### Table of Young's modulus and mean nearest-neighbour distance for crystals of space group R-3m that contain oxygen

The Young's modulus and mean nearest-neighbour distance in this table belong to 8 crystals of space group R-3m that contain oxygen and result from calculations with SevenNet-0 in SevenNet 0.13.0.

| crystal | Young's modulus (GPa) | mean nearest-neighbour distance (Å) |
|---|---|---|
| Zr4C3O | 270 | 2.29 |
| MgZnO2 | 173 | 2.14 |
| Ti2MnNi3O8 | 143 | 1.92 |
| Zr4HfC2O3 | 121 | 2.28 |
| KAsO2 | 111 | 2.33 |
| NdSiO | 89 | 2.38 |
| KBiO2 | 79 | 2.54 |
| KSbO2 | 73 | 2.48 |

- The Young's modulus ranges from 73 GPa for KSbO2 up to 270 GPa for Zr4C3O.
- Sort the table by Young's modulus, and the mean nearest-neighbour distance mostly decreases along it.
- Zr4C3O and Ti2MnNi3O8 go against the tendency. The Young's modulus of Zr4C3O is higher (270 GPa, compared with 143 GPa), and still its mean nearest-neighbour distance is larger: 2.29 Å compared with 1.92 Å.
- Down one group, the Young's modulus follows no steady trend: KAsO2 111 GPa, KSbO2 73 GPa, KBiO2 79 GPa.